Overview of density of states near the Fermi level and work function in films with (110) faces

Below are the density of states near the Fermi level and work function of 9 films with (110) faces. All values were calculated with rVV10 using VASP 6.6.1. Relaxation of the structures had been done with PBEsol in advance.

```
crystal        crystal structure                    film  DOS within 0.2 eV of the Fermi level (states/eV per atom)  work function (eV)
Co2Pd(110)                     –  7 Å, Pd at the surface                                                        1.1               5.093
Co4PdIr(110)                   –  7 Å, Ir at the surface                                                        1.3               5.260
AlCo2Cu2(110)               Imm2                   6.2 Å                                                        0.8               4.918
TiCu2Au(110)              P4/mmm                   8.9 Å                                                        0.9               4.693
Ta(110)                      bcc                  18.5 Å                                                        1.3               4.976
Fe3Pd(110)                 Fm-3m                   8.3 Å                                                        1.0               4.975
BaMnAu2(110)              P4/mmm                   9.7 Å                                                        0.7               2.887
Al2CuRh(110)              P4/mmm                   8.4 Å                                                        0.4               4.824
FeW3(110)                  Fm-3m                   8.7 Å                                                        1.0               5.046
```

In most cases, the crystals whose density of states near the Fermi level is higher also have a larger work function. Compared with Co2Pd(110), Ta(110) has the higher density of states near the Fermi level (1.3 states/eV per atom against 1.1 states/eV per atom), yet its work function, at 4.976 eV against 5.093 eV, is smaller. Of all entries, Co4PdIr(110) has the largest work function, at 5.260 eV, and BaMnAu2(110) the smallest, at 2.887 eV.